The table lists the transverse speed of sound, mean nearest-neighbour distance and Poisson's ratio of 8 crystals that contain germanium, calculated with SevenNet-l3i5 in SevenNet.

```
crystal      structure  transverse speed of sound (km/s)  mean nearest-neighbour distance (Å)  Poisson's ratio
SiGeO4            Cmmm                             5.459                                 1.82           0.2361
FeSiGe          I4/mmm                             2.975                                 2.36           0.3031
In2CdGeO6           R3                             2.773                                 2.02           0.3405
MgBeGe2As4         I-4                             2.131                                 2.38           0.3456
Sc2CoGeN4        P-6m2                             2.745                                 1.99           0.4022
Co4NiGe10       I4/mmm                             1.667                                 2.43           0.4141
Mn8Ru4SiGe3      P-43m                             2.055                                 2.53           0.4174
Pt4Si3Ge5        P-43m                             1.010                                 2.55           0.4609
```

The transverse speed of sound is usually lower where the Poisson's ratio is higher. Exceptions exist. One is Sc2CoGeN4, whose Poisson's ratio of 0.4022 is higher than the 0.3456 of MgBeGe2As4, while its transverse speed of sound of 2.745 km/s is higher than the 2.131 km/s of MgBeGe2As4. The highest transverse speed of sound in the table belongs to SiGeO4 (5.459 km/s), the lowest transverse speed of sound to Pt4Si3Ge5 (1.010 km/s).